This table gives calculated values of the outward shift of the neighbours, defect formation energy, maximum shift of a host atom and maximum gap near the Fermi level for 9 point defects in crystals that contain oxygen, with every calculation done in VASP at the PBE level.

| crystal | crystal structure | defect | mean outward shift of neighbours (Å) | defect formation energy (eV) | max. shift of a host atom (Å) | max. gap near the Fermi level (eV) |
|---|---|---|---|---|---|---|
| Zn2Ga3InO8 | R-3m | O vacancy (next to 3 Ga and 1 Zn), cell of 27 atoms | -0.02 | 4.80 | 0.120 | 0.306 |
| Cu5Ag3O4 | P2/m | Ag vacancy (site 2 of 3), cell of 23 atoms | -0.18 | 0.48 | 0.184 | 0.511 |
| Zn5CdO6 | Pmm2 | O vacancy (site 1 of 4), cell of 23 atoms | -0.15 | 3.23 | 0.441 | 0.716 |
| HfSiO4 | Cmmm | Si vacancy, cell of 23 atoms | 0.34 | 11.64 | 0.519 | 2.657 |
| Y2SiGeO7 | Cm | O vacancy (site 5 of 5), cell of 32 atoms | -0.18 | 5.94 | 0.182 | 2.678 |
| GdH3O3 | P6_3/m | O vacancy, cell of 27 atoms | -1.01 | 3.83 | 1.007 | 2.823 |
| Mg2TiSiO6 | R3 | Mg-on-Ti antisite, cell of 40 atoms | 0.08 | 6.21 | 0.109 | 3.204 |
| Li16Nb2N8O | R-3 | Li vacancy (next to 6 Li and 4 N), cell of 26 atoms | -0.08 | 2.70 | 0.222 | 3.422 |
| Al2O3 | R-3 | O vacancy, cell of 39 atoms | -0.03 | 1.72 | 0.168 | 3.683 |

Of all the crystals in the table, the O vacancy in Al2O3 has the largest maximum gap near the Fermi level at 3.683 eV, while the O vacancy in Zn2Ga3InO8 has the smallest maximum gap near the Fermi level at 0.306 eV. Knowing the maximum gap near the Fermi level of a crystal in this table does not give a clear indication of its defect formation energy. A useful comparison is between the Si vacancy in HfSiO4 and the O vacancy in Y2SiGeO7: their maximum gap near the Fermi level is very similar at 2.657 eV and 2.678 eV, while their defect formation energy is clearly different at 11.64 eV and 5.94 eV. The defect energies refer to neutral defects, where atoms are exchanged with the pure elements.